## Calculated band gap, formation energy, Debye temperature and density of crystals that contain selenium

This table gives band gap, formation energy, Debye temperature and density for 9 crystals that contain selenium. They were computed in VASP 6.6.1 at the LDA level. The calculations do not settle which of these crystals can actually be made. Some of them exist only on paper.

| crystal | band gap (eV) | formation energy (eV/atom) | elastic Debye temperature (K) | density (g/cm³) |
|---|---|---|---|---|
| Cd3Te2Se (I-4m2) | 0.44 | −0.4064 | 171.3 | 6.0 |
| Cd4Te2SeS (Pmm2) | 0.36 | −0.4552 | 178.5 | 5.8 |
| Zn3Te2Se (I-4m2) | 1.05 | −0.4627 | 244.2 | 5.8 |
| Zn2HgSeS2 (Cm) | 0.70 | −0.6072 | 253.5 | 6.1 |
| MgZn3Se4 (Pm-3m) | 0.00 | −0.6120 | 325.8 | 6.1 |
| Mg4Te3Se (P-43m) | 2.05 | −0.9275 | 196.8 | 3.8 |
| Mg2HgSeS2 (Cm) | 1.51 | −1.0124 | 223.6 | 4.5 |
| LiAlSe2 (R-3m) | 1.42 | −1.0684 | 385.5 | 4.4 |
| Mg2SeS (R3m) | 2.63 | −1.3684 | 288.3 | 2.8 |

A higher Debye temperature is, as a rule, accompanied by a lower formation energy. Zn3Te2Se and Mg4Te3Se go against this tendency. The Debye temperature of Zn3Te2Se is higher (244.2 K against 196.8 K), yet its formation energy is higher: −0.4627 eV/atom against −0.9275 eV/atom. The Debye temperature is highest for LiAlSe2 (385.5 K) and lowest for Cd3Te2Se (171.3 K). Averaged over the 4 crystals that contain tellurium, the Debye temperature is 197.7 K. For the rest it is 295.3 K.